Values for density and maximum zone-centre phonon frequency without LO shift of 14 crystals that contain tin come from SevenNet-l3i5 calculations run in SevenNet. Mean atomic masses are from the formulas, not from the runs.

| crystal | structure | density (g/cm³) | mean atomic mass (u) | max. phonon at Γ, no LO shift (cm⁻¹) |
|---|---|---|---|---|
| Au3Pd3Sn2 | Pmm2 | 13.24 | 143.4 | 152 |
| Cu3AuSn4 | P2/m | 8.77 | 107.8 | 191 |
| CoCuSn8 | C222 | 7.50 | 107.2 | 153 |
| NiCu2AuSn4 | P3m1 | 9.02 | 107.2 | 202 |
| In2NiSn | P3m1 | 7.61 | 101.8 | 197 |
| Ni2CuAgSn4 | P2/m | 8.15 | 95.5 | 241 |
| Cu5PdSn2 | Pmm2 | 9.29 | 82.7 | 204 |
| CsLaSn2O6 | I-42m | 6.94 | 60.5 | 621 |
| MgCd3Sn2O6 | P3m1 | 5.61 | 57.9 | 443 |
| TiSnO2 | P-6 | 5.64 | 49.6 | 596 |
| Sr2RuSnO6 | I4/m | 6.16 | 49.1 | 705 |
| Ca2ZrSnO6 | P4/mmm | 4.61 | 38.6 | 819 |
| SiGe2SnO8 | Pmmm | 5.79 | 35.0 | 874 |
| SiGe2SnO8 | P2 | 5.95 | 35.0 | 773 |

A higher mean atomic mass usually goes with a lower maximum zone-centre phonon frequency without LO shift. Cu3AuSn4 and CoCuSn8 go against this: Cu3AuSn4 has the higher mean atomic mass (107.8 u vs 107.2 u), yet its maximum zone-centre phonon frequency without LO shift is higher (191 cm⁻¹ vs 153 cm⁻¹). The maximum zone-centre phonon frequency without LO shift ranges from 152 cm⁻¹ for Au3Pd3Sn2 to 874 cm⁻¹ for SiGe2SnO8 (Pmmm).